Here we give the band gap and lattice parameter c of 9 crystals of space group P3m1 that contain iodine. The values come from SCAN calculations in VASP.

```
crystal   band gap (eV)  c (Å)
Sn2SbI            0.000  8.968
Ag2PbAsI          0.624  8.119
Ca2AsI            2.289  8.041
Ba2SbI            1.768  9.168
Ca2PI             2.382  8.019
Mg2PI             2.536  7.140
Ca2BiI            1.696  8.154
Ca2SbI            1.923  8.127
Pb2SbI            0.240  8.862
```

The band gap is largest for Mg2PI (2.536 eV) and smallest for Sn2SbI (0.000 eV). In most cases, a crystal with a larger band gap has a smaller lattice parameter c. This is a tendency, not a law. Compare Ba2SbI and Ag2PbAsI: band gap 1.768 eV and 0.624 eV, lattice parameter c 9.168 Å and 8.119 Å. Here the crystal with the larger band gap has the larger lattice parameter c, against the trend. Group the crystals that contain calcium. There are 4 of them, with a mean band gap of 2.073 eV. The others average 1.034 eV.